For 7 crystals that contain aluminium, the effective hole mass and minimum direct gap were calculated with PBE, using VASP 6.6.1, and the results are collected in the table. The geometries come from a prior relaxation with PBEsol, a method other than the one used for the properties. The mean atomic mass is given for reference and is obtained from the formula alone.

```
crystal     structure  hole mass (mₑ)  mean atomic mass (u)  minimum direct gap (eV)
YSc3Al2N6        C2/m            0.36                 30.15                    0.471
Al3GaIn2P6      P-4m2            0.27                 47.18                    1.647
GaAlP2           P3m1            0.33                 39.66                    1.696
TaVAl2O8           Cm            3.28                 34.49                    2.271
AlGa5N6            R3            0.48                 38.30                    2.300
GaAlN2            R3m            0.51                 31.18                    2.692
Al3Ga3WO12         R3            2.22                 35.05                    3.173
```

The effective hole mass spans from 0.27 mₑ for Al3GaIn2P6 to 3.28 mₑ for TaVAl2O8. Crystals with a larger minimum direct gap tend to have a larger effective hole mass as well.

The minimum direct gap of GaAlN2 is larger than that of TaVAl2O8, 2.692 eV compared with 2.271 eV, and still its effective hole mass is smaller: 0.51 mₑ for GaAlN2, 3.28 mₑ for TaVAl2O8. A mean effective hole mass of 0.45 mₑ is found for the 3 crystals that contain nitrogen, compared with 1.52 mₑ for all others. With a minimum direct gap of 2.271 eV for TaVAl2O8 and 2.300 eV for AlGa5N6, the two crystals are almost alike in this respect, yet their effective hole mass differs markedly, 3.28 mₑ compared with 0.48 mₑ.